A table of surface energy and minimum direct gap for films with (11-20) faces

Here we have 8 films with (11-20) faces. For each one the table gives the surface energy and minimum direct gap. These are calculated values, from PBEsol runs in VASP.

| crystal | crystal structure | film | surface energy (J/m²) | minimum direct gap (eV) |
|---|---|---|---|---|
| AgBr(11-20) | wurtzite | 13.1 Å | 0.1 | 1.5 |
| ZnHgTeSe(11-20) | R3m | 8.6 Å | 0.2 | 0.9 |
| MgCd2S3(11-20) | P3m1 | 8.2 Å | 0.5 | 2.1 |
| NaBiS2(11-20) | R-3m | 12.0 Å | 0.5 | 1.6 |
| GaInAs2(11-20) | P3m1 | 6.2 Å | 0.5 | 1.2 |
| Al3Sb2As(11-20) | P3m1 | 4.2 Å | 0.5 | 1.7 |
| AlInO3(11-20) | R3c | 5.2 Å | 1.3 | 1.6 |
| ZnSiN2(11-20) | P3m1 | 4.6 Å | 1.5 | 1.1 |

Which crystal has the largest minimum direct gap? It is MgCd2S3(11-20), at 2.1 eV. The smallest belongs to ZnHgTeSe(11-20), at 0.9 eV. Now compare surface energy and minimum direct gap. In this table there is no clear relation between them.